Calculated mean nearest-neighbour distance, formation energy and density of crystals of space group C2/m that contain silicon

Calculations with MACE-MPA-0, carried out in MACE, provide the mean nearest-neighbour distance, formation energy and density of the 13 crystals of space group C2/m that contain silicon listed below. The mean atomic mass is included for reference. It is determined by the formula, not by the calculations.

```
crystal    mean nearest-neighbour distance (Å)  mean atomic mass (u)  formation energy (eV/atom)  density (g/cm³)
Mg4ZrSiO8                               1.9236                  24.6                       −2.90            3.667
Mg4SiGeO8                               1.8858                  23.3                       −2.63            3.734
CoNiSi4                                 2.3176                  38.3                       −0.45            4.842
SiGe7                                   2.4315                  67.1                        0.00            4.860
Co2NiSi6                                2.3230                  38.3                       −0.47            4.870
Si3SnO8                                 1.8160                  27.6                       −2.45            5.029
TiSiSn2O8                               1.8926                  36.8                       −2.32            5.620
Co4IrSi10                               2.3256                  47.3                       −0.48            5.832
ZrSiSn2O8                               1.9236                  40.4                       −2.39            5.836
HfSi3O8                                 1.8199                  32.6                       −2.91            5.989
HfSiSn2O8                               1.9189                  47.7                       −2.45            6.988
W3MoSi8                                 2.6089                  72.7                       −0.40            8.926
Zr2W3Si4                                2.6335                  94.0                       −0.02            9.903
```

The data indicate that mean nearest-neighbour distance and formation energy tend to increase together. A larger mean nearest-neighbour distance is mostly accompanied by a higher formation energy. This does not hold for Mg4ZrSiO8 and Si3SnO8. The mean nearest-neighbour distance is 1.9236 Å for Mg4ZrSiO8 and 1.8160 Å for Si3SnO8, whereas the formation energy is −2.90 eV/atom for Mg4ZrSiO8 and −2.45 eV/atom for Si3SnO8, so that the formation energy of Mg4ZrSiO8 is lower. Substituting one element by its heavier group neighbours does not change the mean nearest-neighbour distance monotonically (TiSiSn2O8 1.8926 Å, ZrSiSn2O8 1.9236 Å, HfSiSn2O8 1.9189 Å).